The formation energy and mean nearest-neighbour distance shown below were not measured but calculated, with PBE in CP2K, for 10 crystals of space group P-4m2.

| crystal | formation energy (eV/atom) | mean nearest-neighbour distance (Å) |
|---|---|---|
| TiSiGe2 | 0.3604 | 2.47 |
| LiTlSnP2 | -0.0973 | 2.72 |
| GaBP2 | -0.2136 | 2.12 |
| AlBP2 | -0.2960 | 2.12 |
| CuHgH2O2 | -0.3266 | 1.48 |
| HgCdSe2 | -0.4174 | 2.70 |
| NaHfCuN2 | -0.6806 | 2.21 |
| HfNbSe4 | -0.7077 | 2.66 |
| HfTiSe4 | -0.9040 | 2.63 |
| ZrHf3O8 | -3.5305 | 2.06 |

The formation energy and the mean nearest-neighbour distance do not seem to follow each other in any clear way for the crystals listed. Reading down the column, we find that the mean nearest-neighbour distance is largest for LiTlSnP2, at 2.72 Å, and smallest for CuHgH2O2, at 1.48 Å.